Density, Poisson's ratio and bulk modulus of crystals that contain silicon

The density, Poisson's ratio and bulk modulus shown for these 10 crystals that contain silicon come from CHGNet 0.3.0 calculations run in the chgnet package. The mean atomic mass is not a calculated result but follows from the formula.

```
crystal    structure  density (g/cm³)  mean atomic mass (u)  Poisson's ratio  bulk modulus (GPa)
OsSi           P2_13             13.4                   109           0.4420              189.55
TaSi2         P6_222              8.9                    79           0.3899              143.71
SnSiO4          Cmmm              5.7                    35           0.3242              212.71
TiZn4SiO8      F-43m              5.2                    33           0.3952              178.49
Si3N4          Fd-3m              4.0                    20           0.2551              244.84
Si2Sn           P3m1              3.8                    58           0.3764               64.56
Si2Ge           P3m1              3.3                    43           0.4174               62.26
Sc2Si2O7        C2/m              3.3                    23           0.3309              144.31
Si3N4         P6_3/m              3.1                    20           0.2923              191.95
SiO2          P3_221              2.4                    20           0.1667               44.32
```

At 0.4420, the Poisson's ratio of OsSi is the highest in the table. That of SiO2, at 0.1667, is the lowest. Where the Poisson's ratio is higher, the mean atomic mass is usually higher as well. Compared with Si2Sn, TiZn4SiO8 has the higher Poisson's ratio (0.3952 against 0.3764) and still the lower mean atomic mass (33 u against 58 u). For TaSi2 and TiZn4SiO8, the Poisson's ratio is close, at 0.3899 and 0.3952. The mean atomic mass, at 79 u and 33 u, is not.